I ran PET-OMAD-S calculations in UPET 0.3.1 for 11 crystals of four elements, and the table below gives the maximum zone-centre phonon frequency without LO shift, minimum optical phonon frequency and density that came out of them. The mean atomic mass is listed only for reference, since it follows from the formula rather than from the calculations.

| crystal | structure | max. phonon at Γ, no LO shift (cm⁻¹) | mean atomic mass (u) | min. optical phonon at Γ (cm⁻¹) | density (g/cm³) |
|---|---|---|---|---|---|
| Al2GaSb2As | I-4m2 | 341.12 | 73.69 | 56 | 4.6 |
| Li2SnPbTe4 | I-4 | 335.06 | 106.27 | 21 | 5.0 |
| TiVSi3Ge | C2 | 426.15 | 42.62 | 161 | 5.2 |
| BaSrHf2S6 | P-6m2 | 366.41 | 77.43 | -99 | 5.4 |
| GaCuTeSe | Cc | 228.47 | 84.96 | 54 | 5.9 |
| TaVAl2O8 | P2 | 838.92 | 34.49 | 134 | 6.0 |
| GeSnSbCl | Amm2 | 161.60 | 87.14 | 42 | 6.0 |
| ZnPb4TeSe4 | P3m1 | 239.32 | 133.77 | 22 | 7.7 |
| V2Ru3MoSi3 | Amm2 | 476.59 | 65.03 | 78 | 8.0 |
| TiAlIrRu | F-43m | 324.21 | 92.03 | 210 | 11.1 |
| ZrPd2PtGe2 | P2/m | 234.35 | 107.40 | 21 | 11.1 |

The mean atomic mass tends to move opposite to the maximum zone-centre phonon frequency without LO shift, in the sense that crystals whose maximum zone-centre phonon frequency without LO shift is higher mostly have a lower mean atomic mass. Li2SnPbTe4 and GaCuTeSe go against the trend. With a maximum zone-centre phonon frequency without LO shift of 335.06 cm⁻¹, Li2SnPbTe4 lies above GaCuTeSe at 228.47 cm⁻¹, while its mean atomic mass is higher, at 106.27 u against 84.96 u. No crystal in the table has a maximum zone-centre phonon frequency without LO shift above that of TaVAl2O8, which is 838.92 cm⁻¹, or below that of GeSnSbCl, which is 161.60 cm⁻¹.

In the phonon table, any negative frequency should be read as an imaginary one. Where one appears, the structure is not stable in this form.